Computed elastic constant C12, longitudinal speed of sound and transverse speed of sound for crystals of space group Fm-3m

For this numerical experiment the elastic constant C12, longitudinal speed of sound and transverse speed of sound of 18 crystals of space group Fm-3m were calculated with PET-MAD-S 1.6, using UPET, and the results are collected in the following table. It should be kept in mind that such calculations cannot tell whether each of these crystals can be made, and several are known only on paper.

```
crystal,C12 (GPa),longitudinal speed of sound (km/s),transverse speed of sound (km/s)
Rb2PtI6,8,1.930,1.097
Cs2PtCl6,8,2.260,1.310
Cs2SeBrF6,11,2.373,0.982
Au7Sn,103,2.795,0.921
K2PtCl6,11,2.826,1.575
Cs2CdPbBr6,13,2.837,1.487
Cs2SnPbCl6,10,3.132,1.597
Cs2CdPbCl6,16,3.309,1.703
Cs2NaAlCl6,14,3.644,2.131
Cs2CdPbF6,26,3.723,1.932
K6CdCl8,7,3.803,2.142
Pt7Sn,213,3.902,1.561
Nb3W,121,4.034,1.623
AlPt7,192,4.036,1.848
ZrZn3,76,4.072,1.835
Rb2KScH6,5,4.271,2.662
Ca3Al,25,4.936,2.696
AlRh7,172,6.042,3.434
```

The transverse speed of sound and the longitudinal speed of sound broadly rise together: crystals whose transverse speed of sound is higher usually also have a higher longitudinal speed of sound. Not all crystals follow the trend, as Cs2CdPbCl6 and Pt7Sn show. The transverse speed of sound is higher for Cs2CdPbCl6 (1.703 km/s versus 1.561 km/s), but the longitudinal speed of sound of Cs2CdPbCl6, 3.309 km/s, is lower than that of Pt7Sn, 3.902 km/s.